# Table: band gap and effective hole mass for crystals that contain sulfur

Here we have 12 crystals that contain sulfur. For each one the table gives the band gap and effective hole mass. These are calculated values, from HSE06+D3(BJ) runs in VASP. The crystal structures were relaxed beforehand, with r2SCAN+D3(BJ).

\begin{tabular}{lrr}
\hline
crystal & band gap (eV) & hole mass (mₑ) \\
\hline
Sn4TeS7 (P3m1) & 1.479 & 0.512 \\
Cu2Bi2SeSO2 (P4mm) & 1.328 & 0.598 \\
Hg4Se3S (Pm) & 1.852 & 0.655 \\
HgS (Pnma) & 2.471 & 0.715 \\
Hg4SeS3 (Pm) & 2.153 & 0.722 \\
W2TeS3 (C2/m) & 1.157 & 0.731 \\
SiS2 (P4\_2/nmc) & 2.596 & 0.883 \\
Si3GeS8 (I-42m) & 2.404 & 0.896 \\
SiGeS4 (I4\_1/a) & 2.263 & 0.915 \\
HgH3CSO3 (C2/c) & 4.332 & 1.060 \\
GeS2 (P4\_2/nmc) & 2.356 & 1.104 \\
H2C4SN (P2\_1/c) & 3.773 & 2.330 \\
\hline
\end{tabular}

For H2C4SN the effective hole mass is 2.330 mₑ. No crystal in the table goes above that. For Sn4TeS7 it is 0.512 mₑ, and none goes below. Now compare band gap and effective hole mass. Crystals with a larger band gap mostly have a larger effective hole mass as well. This is a tendency, not a strict rule. Not every pair follows the trend. For Hg4Se3S the band gap is 1.852 eV and the effective hole mass is 0.655 mₑ. For W2TeS3 they are 1.157 eV and 0.731 mₑ. So Hg4Se3S has the larger band gap, but its effective hole mass is smaller.